## Results for formation energy, minimum direct gap and density of crystals of space group R-3m that contain oxygen

The following table gives the calculated formation energy, minimum direct gap and density of 10 crystals of space group R-3m that contain oxygen. The calculations were carried out with r2SCAN in VASP.

```
crystal     formation energy (eV/atom)  minimum direct gap (eV)  density (g/cm³)
LaSiO                            −2.34                    0.875             5.02
Mg3Hg2O5                         −1.83                    0.954             8.15
LuSiO                            −2.35                    1.274             7.44
Rb2Sn2O3                         −1.61                    1.357             4.64
LaCdPO                           −2.02                    1.692             6.06
SnCO4                            −0.95                    2.392             3.00
Zn2Ga3InO8                       −1.95                    2.679             6.30
TiGeO4                           −2.47                    4.535             2.26
LuOF                             −4.16                    5.689             9.32
LiAlO2                           −3.04                    7.632             3.43
```

When the entries are compared, no systematic connection is found between the minimum direct gap and the density.